In this section I turn to 10 crystals that contain arsenic. Their band gaps, as listed below, come from calculations with mBJ that I carried out in VASP 6.6.1. The atomic positions and cell shapes are those obtained by an earlier relaxation with PBE. Unlike the other columns, the mean atomic mass requires no calculation of the kind described here, since it is fixed by the formula.

| crystal | structure | mean atomic mass (u) | band gap (eV) |
|---|---|---|---|
| Ga4SbAs2P | P-42m | 72.68 | 0.83 |
| AlGa2InAs4 | Pm | 72.62 | 0.91 |
| PbAs2S4 | Pnma | 69.33 | 1.24 |
| Tl3As5O9 | P31m | 66.57 | 4.05 |
| Ga3As2P | I-4m2 | 65.00 | 1.65 |
| GaAlAs2 | P-4m2 | 61.64 | 1.74 |
| GaAlAs2 | Pmn2_1 | 61.64 | 1.83 |
| Al4SbAs2P | P-42m | 51.31 | 1.32 |
| NaBeAs | P6_3/mmc | 35.64 | 2.32 |
| Mg3As2O8 | P2_1/c | 26.98 | 6.12 |

I find that band gap and mean atomic mass tend to move in opposite directions: where the band gap is larger, the mean atomic mass is usually lower. A counterexample: Tl3As5O9 (band gap 4.05 eV, mean atomic mass 66.57 u) and Al4SbAs2P (band gap 1.32 eV, mean atomic mass 51.31 u). The band gap of Tl3As5O9 is larger, yet its mean atomic mass is higher. Of the crystals in the table, Mg3As2O8 has the largest band gap, 6.12 eV, and Ga4SbAs2P the smallest, 0.83 eV.